## Transverse speed of sound and Poisson's ratio computed for crystals of space group C2/m

This table lists the transverse speed of sound and Poisson's ratio of 10 crystals of space group C2/m, calculated with PET-OMat-S in UPET. Unlike the other columns, the mean atomic mass is obtained from the formula alone.

| crystal | transverse speed of sound (km/s) | mean atomic mass (u) | Poisson's ratio |
|---|---|---|---|
| Li3Co2NiO6 | 3.605 | 24.45 | 0.28 |
| Ti5SnN6 | 4.213 | 36.84 | 0.30 |
| ZrTi2MoC4 | 5.218 | 41.37 | 0.23 |
| Al5CoNi2Rh2 | 2.815 | 51.70 | 0.36 |
| Zr4CN3 | 4.495 | 52.37 | 0.25 |
| CoNi6 | 3.268 | 58.73 | 0.29 |
| VNi4Mo | 3.241 | 63.61 | 0.31 |
| Pt2WSnS8 | 1.993 | 79.10 | 0.26 |
| Mg3SnPb2Se6 | 2.151 | 89.99 | 0.28 |
| TaNb2W3 | 2.120 | 153.05 | 0.37 |

The transverse speed of sound ranges from 1.993 km/s for Pt2WSnS8 to 5.218 km/s for ZrTi2MoC4. In general, a higher mean atomic mass is accompanied by a lower transverse speed of sound, with some exceptions.

ZrTi2MoC4 and Li3Co2NiO6 run against the tendency: with a mean atomic mass of 41.37 u against 24.45 u, ZrTi2MoC4 has the higher mean atomic mass, whereas its transverse speed of sound, 5.218 km/s against 3.605 km/s, is higher. Al5CoNi2Rh2 and Zr4CN3 have nearly the same mean atomic mass (51.70 u and 52.37 u) but clearly different values of the transverse speed of sound (2.815 km/s and 4.495 km/s).